Listed below are the density of states near the Fermi level, distance to the site's neighbours and change in volume per atom of 11 point defects in crystals that contain copper, as calculated with HSE06 using the unnamed code.

\begin{tabular}{lrrrrr}
\hline
crystal & crystal structure & defect & DOS within 0.4 eV of the Fermi level (states/eV per atom) & mean distance to neighbours (Å) & change in volume (\%) \\
\hline
Cu2GeS3 & Imm2 & Se-doped, cell of 30 atoms & 0.01 & 2.3906 & 1.09 \\
Cu3AsS4 & I-42m & Sb-doped, cell of 32 atoms & 0.08 & 2.5550 & 2.15 \\
CuPSe & Pnma & Zn-doped, cell of 24 atoms & 0.09 & 2.4477 & 1.51 \\
AlCu & C2/m & Hg-doped, cell of 30 atoms & 0.16 & 2.8118 & 1.49 \\
BaCu4As2 & R-3m & Sn-doped, cell of 28 atoms & 0.16 & 2.6686 & 2.10 \\
CuSn & NiAs type & Ni-doped, cell of 32 atoms & 0.25 & 2.6081 & -1.00 \\
Cu3Pt & Cu3Au type & Ni-doped, cell of 32 atoms & 0.29 & 2.5745 & -1.10 \\
CoCuSn4 & P4/mmm & Ni-doped, cell of 24 atoms & 0.33 & 2.6864 & -1.50 \\
Al3Cu2 & P-3m1 & Ni-doped, cell of 30 atoms & 0.22 & 2.5795 & -0.77 \\
Cu & fcc & 3.7\% V & 0.28 & 2.6042 & 1.29 \\
TiAl2NiCu4 & Pmmm & 12.5\% Ge, +1\% biaxial strain in the (010) plane & 0.41 & 2.6708 & 0.40 \\
\hline
\end{tabular}

The densities of states near the Fermi level and changes in volume per atom in the table are broadly anticorrelated: crystals with a higher density of states near the Fermi level mostly show a smaller change in volume per atom. Counter to this tendency, the change in volume per atom of Sn-doped BaCu4As2 (2.10 %) is larger than that of Se-doped Cu2GeS3 (1.09 %), even though the density of states near the Fermi level of Sn-doped BaCu4As2 is higher (0.16 states/eV per atom vs 0.01 states/eV per atom). With 2.15 %, Sb-doped Cu3AsS4 has the largest change in volume per atom of all crystals in the table, whereas the change in volume per atom of Ni-doped CoCuSn4 is smallest, at -1.50 %.